**Calculated shear modulus and elastic constant C12 for crystals that contain cadmium**

For 10 crystals that contain cadmium, the shear modulus and elastic constant C12 were calculated with CHGNet 0.3.0, using the chgnet package, and are listed in the table.

| crystal | structure | shear modulus (GPa) | C12 (GPa) |
|---|---|---|---|
| Mg3Cd | Cu3Au type | 7.26 | 32 |
| Mg2Cd3S5 | I-4m2 | 11.85 | 43 |
| MgZnCd2O4 | R3m | 24.50 | 70 |
| Cd3Pd | Cu3Au type | 11.22 | 79 |
| CaCdCo4O8 | F-43m | 21.42 | 81 |
| Cd5CoO6 | P3m1 | 22.15 | 81 |
| CdPd | WC type | 15.21 | 93 |
| Ti2CdNiO6 | R3 | 43.77 | 129 |
| CdCoO2 | P4/mmm | 37.64 | 147 |
| CdAl2O4 | spinel | 54.16 | 152 |

Among these crystals, CdAl2O4 has the highest shear modulus (54.16 GPa) and Mg3Cd the lowest (7.26 GPa). Crystals with a higher shear modulus tend to have a higher elastic constant C12 as well. For MgZnCd2O4 and CdPd, the relation is reversed. The shear modulus of MgZnCd2O4 is higher (24.50 GPa against 15.21 GPa), but its elastic constant C12 is lower (70 GPa against 93 GPa). Taking only the 6 crystals that contain oxygen, the shear modulus averages 33.94 GPa. The remaining crystals average 11.38 GPa.